The table lists transverse speed of sound and heat capacity at 300 K for 10 crystals that contain nickel, calculated with r2SCAN in VASP 6.6.1.

```
crystal	transverse speed of sound (km/s)	isobaric heat capacity at 300 K (J/(K·mol of atoms))
InNiBi (half-Heusler)	1.7	25.42
InNiSb (half-Heusler)	2.1	25.03
K2NiCl4 (P4/mmm)	2.1	24.35
Al2InNi3 (P-3m1)	2.9	23.67
AlNi (CsCl type)	3.7	22.76
ZrNiSi (Pnma)	4.0	22.74
AlNi (Pmmn)	3.5	22.69
Ni3PtSi8 (Pm-3m)	2.8	22.05
NiIrSi4 (P4/mmm)	2.8	21.89
Co3NiSi4 (R3)	4.2	21.82
```

Of all entries, InNiBi shows the highest heat capacity at 300 K (25.42 J/(K·mol of atoms)) and Co3NiSi4 the lowest (21.82 J/(K·mol of atoms)). Transverse speed of sound and heat capacity at 300 K tend to move in opposite directions here. Crystals with a higher transverse speed of sound mostly show a lower heat capacity at 300 K. AlNi (CsCl type) and NiIrSi4 do not follow this tendency. AlNi (CsCl type) has the higher transverse speed of sound (3.7 km/s against 2.8 km/s), but its heat capacity at 300 K is higher (22.76 J/(K·mol of atoms) against 21.89 J/(K·mol of atoms)). A second exception is ZrNiSi against Ni3PtSi8: the transverse speed of sound of ZrNiSi is higher (4.0 km/s against 2.8 km/s), yet its heat capacity at 300 K is higher (22.74 J/(K·mol of atoms) against 22.05 J/(K·mol of atoms)). Mean heat capacity at 300 K: 24.71 J/(K·mol of atoms) for the 3 crystals that contain indium, 22.61 J/(K·mol of atoms) for the remaining ones.